Calculations with r2SCAN, performed in GPAW, yield the band gaps of the 10 crystals of space group C2 listed below. The mean atomic mass given in the table is not a result of the calculations but follows directly from the chemical formula.

| crystal | band gap (eV) | mean atomic mass (u) |
|---|---|---|
| LaScSi2O7 | 5.20 | 32 |
| LaYTaNbO8 | 4.17 | 52 |
| Si2SnCO8 | 3.80 | 26 |
| ZrSnO4 | 3.31 | 46 |
| Si3Ge5Sn2C10 | 1.55 | 40 |
| Al3GaIn2Sb2As4 | 0.74 | 77 |
| BeCu2GeTe2Se2 | 0.16 | 78 |
| TaNb5Al4Mo6 | 0.00 | 83 |
| Mg10TlPb | 0.00 | 55 |
| HfTaN2 | 0.00 | 97 |

The mean atomic mass and the band gap tend to move in opposite directions across the table. Of LaYTaNbO8 and Si3Ge5Sn2C10, it is LaYTaNbO8 that has the higher mean atomic mass (52 u, against 40 u for Si3Ge5Sn2C10). Its band gap, however, is larger: 4.17 eV against 1.55 eV. The mean band gap is 4.12 eV over the 4 crystals that contain oxygen and 0.41 eV over the remaining ones.

It should be kept in mind that these calculations say nothing about whether all of the crystals can be made. Several of them exist only on paper.